### Transverse speed of sound and elastic constant C12 of crystals of two elements

For each of 8 crystals of two elements, the table gives the transverse speed of sound and elastic constant C12 as calculated with PET-OMAD-S in UPET.

<table>
<tr><th>crystal</th><th>structure</th><th>transverse speed of sound (km/s)</th><th>C12 (GPa)</th></tr>
<tr><td>MgTl</td><td>CsCl type</td><td>1.14</td><td>30.88</td></tr>
<tr><td>CuS</td><td>zinc blende</td><td>1.78</td><td>89.12</td></tr>
<tr><td>ReW</td><td>CsCl type</td><td>2.12</td><td>294.83</td></tr>
<tr><td>KC</td><td>I4_1/acd</td><td>2.19</td><td>16.16</td></tr>
<tr><td>CoSb3</td><td>Im-3</td><td>2.76</td><td>34.46</td></tr>
<tr><td>WP</td><td>I4_1md</td><td>2.80</td><td>222.78</td></tr>
<tr><td>P2Se</td><td>I4_1/amd</td><td>3.62</td><td>28.63</td></tr>
<tr><td>LuB2</td><td>P6/mmm</td><td>3.68</td><td>51.65</td></tr>
</table>

Of all the entries, LuB2 has the highest transverse speed of sound, at 3.68 km/s. The lowest transverse speed of sound, 1.14 km/s, is found for MgTl. Sorting by elastic constant C12 does not bring the transverse speed of sound into any clear order.